# The formation energy and density of states near the Fermi level of crystals that contain hafnium

This table collects 10 crystals that contain hafnium together with their formation energy and density of states near the Fermi level. The values come from calculations with PBEsol, run in Quantum ESPRESSO. The mean atomic mass is worked out from the formula, not from the calculations.

```
crystal     structure  formation energy (eV/atom)  DOS within 0.2 eV of the Fermi level (states/eV per atom)  mean atomic mass (u)
KLaHfRuO6       F-43m                       -2.52                                                       0.26                    55
Hf2Nb2AlN5     I4/mmm                       -1.48                                                       0.31                    64
Hf3VC2N2          R3m                       -1.31                                                       0.33                    80
Hf2TaNbN4       P-6m2                       -1.60                                                       0.34                    86
Hf3S4            C2/m                       -1.58                                                       0.36                    95
Hf5CO4           R-3m                       -2.06                                                       0.37                    97
ZrHfSiGe         Pmmm                       -0.59                                                       0.43                    93
HfPtSi2        Pmc2_1                       -0.62                                                       0.47                   107
Hf2Mo2N3          R3m                       -0.70                                                       0.56                    84
HfMn        CsCl type                       -0.14                                                       1.18                   117
```

Of all the crystals in the table, HfMn has the highest density of states near the Fermi level, 1.18 states/eV per atom, and KLaHfRuO6 has the lowest, 0.26 states/eV per atom. There is a tendency here: a higher density of states near the Fermi level usually goes along with a higher mean atomic mass. The trend is not followed by Hf2Mo2N3 and Hf3S4. The density of states near the Fermi level of Hf2Mo2N3 is higher (0.56 states/eV per atom, against 0.36 states/eV per atom for Hf3S4), while the mean atomic mass of Hf2Mo2N3, at 84 u, is lower than the 95 u of Hf3S4.